**Band gap and effective electron mass of crystals of space group R-3m that contain nitrogen**

The table below lists the band gap and effective electron mass of 16 crystals of space group R-3m that contain nitrogen. All values were calculated with PBE in VASP.

| crystal | band gap (eV) | electron mass (mₑ) |
|---|---|---|
| Sc5Al2N7 | 0.301 | 0.295 |
| Ta3Al3N8 | 1.360 | 0.402 |
| Y4GaN5 | 0.595 | 0.277 |
| Mg3ZnSi4N8 | 2.577 | 0.340 |
| YSc2Ga2N5 | 1.000 | 0.420 |
| Al3Ga4InN8 | 1.164 | 0.303 |
| YSc2In2N5 | 1.327 | 0.592 |
| RbNbN2 | 0.801 | 0.484 |
| Sc3InN4 | 0.671 | 0.435 |
| Hf5SiN8 | 1.080 | 0.332 |
| Zr5SnN8 | 1.212 | 0.416 |
| Ge5SnN8 | 1.029 | 0.151 |
| CaCN2 | 3.579 | 0.618 |
| Ti3Si3N8 | 1.058 | 0.646 |
| Nb3Al3N8 | 0.864 | 0.410 |
| Si5GeN8 | 2.386 | 0.337 |

No clear relation between the band gap and the effective electron mass was evident in this table. The largest effective electron mass in the table was found for Ti3Si3N8 (0.646 mₑ), the smallest for Ge5SnN8 (0.151 mₑ).